Listed below are the minimum direct gaps of 14 crystals that contain zinc, as calculated with PBE in FLEUR. All calculations start from structures relaxed beforehand with PBEsol. The column with the mean atomic mass needs no calculation, since the formula alone determines it.

```
crystal             minimum direct gap (eV)  mean atomic mass (u)
ZnCr2O4 (I4_1/amd)                     1.41                 33.34
MgZn2O3 (I-4m2)                        1.50                 33.84
CaZnO2 (R-3m)                          3.19                 34.36
CaZn2N2 (P-3m1)                        0.82                 39.77
Zn2CdO3 (I-4m2)                        0.18                 48.53
LiZnAgS2 (I-4m2)                       0.91                 48.86
MgZnCdS3 (P3m1)                        1.82                 49.71
Zn4CdS5 (R3m)                          1.67                 53.42
Zn6BeHgS8 (P3m1)                       1.32                 53.65
ZnAl2Se4 (spinel)                      1.64                 62.18
Zn3Se2S (Imm2)                         1.56                 64.36
Mg2Zn2TeSe3 (R3m)                      0.55                 67.99
Zn2CdSe2S (P3m1)                       1.23                 72.20
Zn2TeSe (R3m)                          0.61                 84.33
```

The minimum direct gap is largest for CaZnO2 (3.19 eV) and smallest for Zn2CdO3 (0.18 eV). The mean atomic mass does not follow the minimum direct gap in any clear way in this set.